Defect formation energy and outward shift of the neighbours for a set of zinc vacancies in crystals that contain sulfur

Below are the defect formation energy and outward shift of the neighbours of 13 zinc vacancies in crystals that contain sulfur. All values come from PET-OMat-S calculations run in UPET 0.3.1.

```
crystal,crystal structure,defect,defect formation energy (eV),mean outward shift of neighbours (Å)
Zn4Te3S,P-43m,"Zn vacancy, cell of 31 atoms",2.0,-0.12
ZnHg3Se2S2,Pmm2,"Zn vacancy, cell of 31 atoms",2.7,-0.05
Zn2SeS,P3m1,"Zn vacancy (site 6 of 6), cell of 35 atoms",2.9,-0.15
Zn3Cd2Se2S3,R3m,"Zn vacancy (site 3 of 3), cell of 29 atoms",3.2,-0.07
ZnCdSeS,Pmm2,"Zn vacancy, cell of 31 atoms",3.4,-0.06
Zn4SeS3,P3m1,"Zn vacancy (site 2 of 4), cell of 31 atoms",3.5,-0.06
Zn3SeS2,R3m,"Zn vacancy (site 1 of 6), cell of 35 atoms",3.5,-0.04
Zn5CdSeS5,P3m1,"Zn vacancy (site 1 of 5), cell of 35 atoms",3.6,-0.03
CdZnS2,P3m1,"Zn vacancy, cell of 35 atoms",3.8,0.02
ZnS,P6_3mc,"Zn vacancy (site 2 of 2), +1.6% biaxial strain in the (0001) plane, cell of 31 atoms",3.9,0.01
Mg3Zn3SeS5,P3m1,"Zn vacancy (next to 4 S), cell of 35 atoms",3.9,0.04
Mg3Zn5S8,Pm,"Zn vacancy (site 5 of 5), cell of 31 atoms",4.0,0.07
MgZnCdS3,P3m1,"Zn vacancy, cell of 23 atoms",4.0,0.11
```

Of all the crystals listed, the Zn vacancy in MgZnCdS3 has the largest outward shift of the neighbours at 0.11 Å, while the Zn vacancy in Zn2SeS has the smallest at -0.15 Å. Broadly speaking, the crystals whose outward shift of the neighbours is larger are also the ones whose defect formation energy is higher. The trend does not hold for the Zn vacancy in ZnHg3Se2S2 and the Zn vacancy in Zn3Cd2Se2S3. The outward shift of the neighbours is -0.05 Å for the Zn vacancy in ZnHg3Se2S2 and -0.07 Å for the Zn vacancy in Zn3Cd2Se2S3, while the defect formation energy is 2.7 eV for the Zn vacancy in ZnHg3Se2S2, which is lower than the 3.2 eV of the Zn vacancy in Zn3Cd2Se2S3. Among the 3 crystals that contain magnesium, the mean outward shift of the neighbours comes to 0.07 Å. The other crystals reach a mean of -0.06 Å.